Below are change in volume per atom and distance to the site's neighbours of 15 point defects in crystals that contain tin. All values were calculated with MACE-MPA-0 in MACE.

```json
[
  {"crystal": "SnO2", "crystal structure": "rutile", "defect": "12.5% P", "change in volume (%)": 11.9, "mean distance to neighbours (Å)": 2.3908},
  {"crystal": "Ge7Sn", "crystal structure": "P3m1", "defect": "14.3% In", "change in volume (%)": 5.9, "mean distance to neighbours (Å)": 2.6326},
  {"crystal": "CuAu2Sn3", "crystal structure": "R-3c", "defect": "25% In", "change in volume (%)": 4.1, "mean distance to neighbours (Å)": 2.9626},
  {"crystal": "Si4SnC5", "crystal structure": "P3m1", "defect": "P-doped, cell of 30 atoms", "change in volume (%)": 3.6, "mean distance to neighbours (Å)": 2.2038},
  {"crystal": "Si2Ge3SnN8", "crystal structure": "Pm", "defect": "12.5% C", "change in volume (%)": 1.7, "mean distance to neighbours (Å)": 1.9520},
  {"crystal": "AgSnSe2", "crystal structure": "R-3m", "defect": "25% Pb", "change in volume (%)": 1.1, "mean distance to neighbours (Å)": 2.9841},
  {"crystal": "Sr2RuSnO6", "crystal structure": "I4/m", "defect": "16.7% N", "change in volume (%)": 0.7, "mean distance to neighbours (Å)": 1.9896},
  {"crystal": "TiMn2SnO6", "crystal structure": "R3", "defect": "Sc-doped, cell of 40 atoms", "change in volume (%)": 0.4, "mean distance to neighbours (Å)": 2.1452},
  {"crystal": "ZnSnSb2", "crystal structure": "I-42d", "defect": "Au-doped, cell of 32 atoms", "change in volume (%)": 0.3, "mean distance to neighbours (Å)": 2.6807},
  {"crystal": "Ge15Sn", "crystal structure": "P3m1", "defect": "Al-doped, cell of 48 atoms", "change in volume (%)": 0.2, "mean distance to neighbours (Å)": 2.5032},
  {"crystal": "Co3Sn2S2", "crystal structure": "R-3m", "defect": "12.5% Sb", "change in volume (%)": 0.1, "mean distance to neighbours (Å)": 2.7197},
  {"crystal": "Ni4CuAgSn2", "crystal structure": "R-3m", "defect": "6.25% Co, +1.6% biaxial strain in the (0001) plane", "change in volume (%)": 0.0, "mean distance to neighbours (Å)": 2.8080},
  {"crystal": "CuSn2Sb3", "crystal structure": "Cc", "defect": "Ge-doped, cell of 36 atoms", "change in volume (%)": -0.9, "mean distance to neighbours (Å)": 2.7419},
  {"crystal": "SnSiO4", "crystal structure": "P-42_1m", "defect": "Ti-doped, cell of 24 atoms", "change in volume (%)": -2.2, "mean distance to neighbours (Å)": 1.9760},
  {"crystal": "Ba2TaSnO6", "crystal structure": "P4/mmm", "defect": "25% K", "change in volume (%)": -4.5, "mean distance to neighbours (Å)": 2.9646}
]
```

The distance to the site's neighbours of AgSnSe2 with 25% Pb, 2.9841 Å, is the largest in the table. That of Si2Ge3SnN8 with 12.5% C, 1.9520 Å, is the smallest. Distance to the site's neighbours and change in volume per atom are not clearly related here. Distance to the site's neighbours averages 2.0439 Å over the 3 crystals that contain silicon and 2.6269 Å over the remaining ones.